**Crystals of space group I4/m that contain tungsten, calculated formation energy and lattice parameter a**

This record gives calculated formation energy and lattice parameter a for 7 crystals of space group I4/m that contain tungsten. The calculations were run in the unnamed plane-wave code with PBEsol.

| crystal | formation energy (eV/atom) | a (Å) |
|---|---|---|
| Pd4W | -0.1333 | 6.17 |
| Ir4W | -0.1880 | 6.09 |
| Ru4W | 0.0553 | 6.04 |
| Ba2CaWO6 | -2.9024 | 5.88 |
| Ni4W | -0.1338 | 5.67 |
| Co4W | 0.0025 | 5.63 |
| Sr2ZnWO6 | -2.5391 | 5.55 |

The lattice parameter a was largest for Pd4W (6.17 Å) and smallest for Sr2ZnWO6 (5.55 Å). Sorting the entries by lattice parameter a did not bring any order into the formation energy.